# Defect formation energy, gap between filled and empty levels and outward shift of the neighbours of point defects in crystals that contain selenium

So we have 17 point defects in crystals that contain selenium. For each, the table shows the defect formation energy, gap between filled and empty levels and outward shift of the neighbours, calculated with rVV10. The code was the unnamed code.

```
crystal      crystal structure                                                                                 defect  defect formation energy (eV)  gap between filled and empty levels (eV)  mean outward shift of neighbours (Å)
PdSeS                   P2_1/c                                      Se-on-Pd antisite (site 1 of 2), cell of 24 atoms                         1.508                                      0.00                                 0.180
W2TeSe3                   Imm2                                                     W-on-Te antisite, cell of 24 atoms                         4.462                                      0.00                                -0.209
GeSb2Te3Se                 R3m  Sb vacancy (next to 6 Te), −1.5% biaxial strain in the (0001) plane, cell of 27 atoms                         0.791                                      0.00                                -0.085
WMoSe4                    Pmma                             Mo-on-Se antisite (next to 2 Mo and 1 W), cell of 24 atoms                         4.740                                      0.00                                -0.066
Hf5Se9S                   P3m1                                             Se vacancy (site 5 of 9), cell of 44 atoms                         3.530                                      0.00                                 0.326
TeSe                        P2                            Se-on-Te antisite (next to 1 Se and 1 Te), cell of 24 atoms                        -0.004                                      0.00                                -0.091
Mo4Te3Se3S2               P3m1                                             Te vacancy (site 1 of 3), cell of 35 atoms                         1.728                                      0.00                                -0.089
Ge2Sn2Se3S                  Pm                                             Ge vacancy (site 2 of 4), cell of 31 atoms                         1.610                                      0.04                                 0.214
WMoSe3S                   P3m1                                                            S vacancy, cell of 23 atoms                         3.355                                      0.06                                -0.019
Hf2SnSe3S3                P3m1                                       Se-on-S antisite (site 1 of 3), cell of 63 atoms                         0.623                                      0.19                                 0.036
Pt3SnSe4S4                P2/m                            Pt-on-Se antisite (next to 1 Pt and 2 Sn), cell of 24 atoms                         1.006                                      0.21                                -0.123
GeBiSb3Se7                P3m1                                             Se vacancy (site 5 of 7), cell of 35 atoms                         1.559                                      0.30                                -0.067
Sn2SeS                  Pmn2_1                                                           Se vacancy, cell of 31 atoms                         2.029                                      0.41                                -0.386
GeSnSe2                 Pmc2_1                                   Se vacancy (next to 1 Ge and 2 Sn), cell of 31 atoms                         1.974                                      0.59                                -0.402
WMo3Te4Se4                Imm2                             W-on-Mo antisite (next to 3 Se and 3 Te), cell of 24 atoms                         0.506                                      0.71                                 0.001
AlGa7Se5S3                P3m1                                       S-on-Se antisite (site 5 of 5), cell of 48 atoms                        -0.408                                      0.72                                -0.056
Al3Ga5Se4S4               P3m1                                      Al-on-Ga antisite (site 2 of 5), cell of 48 atoms                        -0.396                                      0.75                                -0.013
```

Compare the outward shift of the neighbours with the defect formation energy. There's no clear pattern in this table. Compare the Mo-on-Se antisite in WMoSe4 and the Se vacancy in GeBiSb3Se7. The outward shift of the neighbours is almost the same, -0.066 Å and -0.067 Å. The defect formation energy isn't: 4.740 eV against 1.559 eV. We treat neutral defects only. Atoms are exchanged with the pure elements when we compute the energies.